Calculated Debye temperature, bulk modulus and elastic constant C33 of crystals that contain zirconium

The table lists 9 crystals that contain zirconium with their Debye temperature, bulk modulus and elastic constant C33, calculated with PET-OMat-S in UPET 0.3.1.

```
crystal     structure  elastic Debye temperature (K)  bulk modulus (GPa)  C33 (GPa)
ZrN         NiAs type                            632                 230     468.07
ZrHfInC         P-6m2                            369                 117     226.58
Zr5HfO6           P-6                            533                 154     317.59
Zr2TiMoN4        P3m1                            638                 249     558.57
Zr2Ta3N5       I4/mmm                            389                 269     438.48
ZrSe        NiAs type                            422                 122     251.76
ZrAlC2           R-3m                            531                 178     267.14
ZrHfAl2Pd2      P-62m                            305                 131     138.09
ZrHfTiN3         I4mm                            584                 249     436.21
```

Where the Debye temperature is higher, the elastic constant C33 is mostly higher too. Zr5HfO6 and Zr2Ta3N5 run against this. Zr5HfO6 has the higher Debye temperature (533 K against 389 K), but its elastic constant C33, 317.59 GPa, is lower than the 438.48 GPa of Zr2Ta3N5. Zr2TiMoN4 has the highest Debye temperature (638 K) and ZrHfAl2Pd2 the lowest Debye temperature (305 K). Averaged over the 4 crystals that contain nitrogen, the Debye temperature is 561 K. Over the remaining crystals it is 432 K.